Films with (001) faces: calculated density of states near the Fermi level, surface energy and maximum atomic spin moment

We computed the density of states near the Fermi level, surface energy and maximum atomic spin moment of 9 films with (001) faces with PBEsol in GPAW. The values are listed below.

| crystal | crystal structure | film | DOS within 0.2 eV of the Fermi level (states/eV per atom) | surface energy (J/m²) | max. spin moment of an atom (μB) |
|---|---|---|---|---|---|
| HfVSe4(001) | P2_1/c | 11.9 Å | 0.446 | 0.7 | 1.41 |
| MgFe2O3(001) | I4/mmm | 6.4 Å | 0.813 | 1.1 | 3.41 |
| CoCu(001) | Pmmn | 20.1 Å | 0.899 | 2.1 | 1.58 |
| CoPd(001) | C2/m | 8.7 Å | 1.285 | 2.1 | 1.96 |
| Co2Si(001) | Pnma | 3.5 Å | 1.092 | 2.6 | 1.08 |
| Ni(001) | fcc | 6.9 Å | 1.764 | 2.7 | 0.75 |
| Ni4Pd(001) | C2/m | 5.3 Å | 1.843 | 2.8 | 0.84 |
| Co(001) | fcc | 10.4 Å | 1.119 | 3.0 | 1.84 |
| Co2C(001) | Pnnm | 7.1 Å | 1.096 | 3.0 | 1.06 |

For the 5 crystals that contain cobalt, the mean surface energy comes to 2.6 J/m². The other crystals give a mean of 1.8 J/m². In most cases, a higher surface energy goes together with a higher density of states near the Fermi level. The trend does not hold for Co2C(001) and Ni(001). Although Co2C(001) has the higher surface energy of the two (3.0 J/m² against 2.7 J/m²), its density of states near the Fermi level is lower than that of Ni(001) (1.096 states/eV per atom against 1.764 states/eV per atom).